**Band gap, mean nearest-neighbour distance and surface energy for films that contain phosphorus**

Listed: band gap, mean nearest-neighbour distance and surface energy of 16 films that contain phosphorus. All values were calculated with PBEsol in VASP.

\begin{tabular}{lrrrrr}
\hline
crystal & crystal structure & film & band gap (eV) & mean nearest-neighbour distance (Å) & surface energy (J/m²) \\
\hline
AlGa2P2N(100) & Imm2 & 7.2 Å & 0.43 & 2.1093 & 0.93 \\
Rh2P(111) & antifluorite & 9.5 Å & 0.00 & 2.3598 & 1.83 \\
Nb6AsP5(010) & Imm2 & 10.0 Å & 0.00 & 2.4685 & 2.91 \\
Al2AsP(11-20) & R3m & 15.8 Å & 0.97 & 2.3772 & 0.88 \\
SrLi4P2(10-10) & R-3m & 3.7 Å & 0.00 & 2.4280 & 0.88 \\
NbP(110) & I4\_1md & 5.9 Å & 0.00 & 2.4517 & 2.49 \\
Ga2SbP(11-20) & P3m1 & 6.1 Å & 0.30 & 2.4087 & 0.53 \\
ZrRuP(010) & Pnma & 5.8 Å & 0.00 & 2.4503 & 2.58 \\
In3SbAsP(010) & Imm2 & 8.7 Å & 0.64 & 2.6164 & 0.51 \\
GaInP2(11-20) & P3m1 & 10.0 Å & 1.34 & 2.3850 & 0.61 \\
BP(110) & zinc blende & 8.0 Å & 0.45 & 1.9203 & 2.20 \\
MnP(100) & Pnma & 7.7 Å & 0.00 & 2.2576 & 2.90 \\
Ga2InP3(010) & Imm2 & 5.9 Å & 0.15 & 2.3731 & 0.86 \\
Ga3AsP2(100) & Cmc2\_1 & 11.6 Å & 1.31 & 2.3429 & 0.76 \\
AlGaSbP(11-20) & P3m1 & 8.2 Å & 1.17 & 2.4157 & 0.46 \\
YNi2P2(100) & I4/mmm & 7.7 Å & 0.00 & 2.3201 & 1.75 \\
\hline
\end{tabular}

The surface energy and the band gap tend to move in opposite directions. Against the tendency, the band gap of BP(110) is larger than that of SrLi4P2(10-10) (0.45 eV against 0.00 eV), although BP(110) has the higher surface energy (2.20 J/m² against 0.88 J/m²). Split by whether they contain gallium, the crystals give mean band gaps of 0.78 eV (6 crystals) and 0.21 eV (the rest).